# Crystals of space group P4/mmm that contain platinum: density of states near the Fermi level, degree of spin polarisation near the Fermi level and net spin moment per atom

The values of density of states near the Fermi level, degree of spin polarisation near the Fermi level and net spin moment per atom in the table come from PBE calculations in SIESTA on 13 crystals of space group P4/mmm that contain platinum.

| crystal | DOS within 0.2 eV of the Fermi level (states/eV per atom) | degree of spin polarisation (%) | net moment per atom (μB) |
|---|---|---|---|
| Co2Pt3Rh | 1.351 | 20.02 | 0.825 |
| FePtIr6 | 1.208 | 20.97 | 0.319 |
| Fe6CoPt | 0.564 | 45.40 | 2.323 |
| Fe3Pt2 | 0.685 | 47.76 | 1.882 |
| Fe4Ni3Pt | 0.658 | 49.12 | 1.677 |
| Fe2PdPt | 0.661 | 52.41 | 1.669 |
| FeNiPt2 | 0.769 | 53.52 | 1.196 |
| Fe3Ni2Pt | 0.723 | 54.84 | 1.676 |
| Fe3Pd2Pt | 0.672 | 56.47 | 1.677 |
| NiPt | 1.456 | 62.33 | 0.562 |
| Fe6NiPt | 0.823 | 64.91 | 2.206 |
| CoPt | 1.158 | 66.94 | 1.148 |
| FeNi6Pt | 1.241 | 68.67 | 0.893 |

Crystals with a higher density of states near the Fermi level mostly have a smaller net spin moment per atom. Fe6NiPt and Fe2PdPt run against this tendency: Fe6NiPt has the higher density of states near the Fermi level of the two (0.823 states/eV per atom against 0.661 states/eV per atom), yet its net spin moment per atom, 2.206 μB, is larger than that of Fe2PdPt, 1.669 μB. Splitting the table, we find a mean net spin moment per atom of 1.552 μB for the 10 crystals that contain iron and of 0.845 μB for all others.